**Computed values of formation energy and refractive index for crystals that contain potassium**

Calculated values of the formation energy and refractive index are given below for 6 crystals that contain potassium. They were obtained with PBE, using Quantum ESPRESSO.

| crystal | formation energy (eV/atom) | long-wavelength refractive index |
|---|---|---|
| CsKAgSbCl6 (F-43m) | −1.29 | 2.07 |
| KNaNbSbO6 (F-43m) | −1.98 | 2.19 |
| KLi2AgF4 (I-4) | −2.36 | 1.52 |
| K4Ag2SbAs (Amm2) | −0.41 | 2.67 |
| CsK3Cl4 (Pm-3m) | −1.97 | 1.52 |
| K4IF3 (Pm-3m) | −2.17 | 1.46 |

The values of the formation energy extend from −2.36 eV/atom, obtained for KLi2AgF4, up to −0.41 eV/atom, obtained for K4Ag2SbAs. Crystals with a higher formation energy tend to have a higher refractive index as well. The tendency does not hold for CsKAgSbCl6 and KNaNbSbO6. Here CsKAgSbCl6 has the higher formation energy (−1.29 eV/atom, against −1.98 eV/atom for KNaNbSbO6), but its refractive index, 2.07, is lower than the 2.19 found for KNaNbSbO6.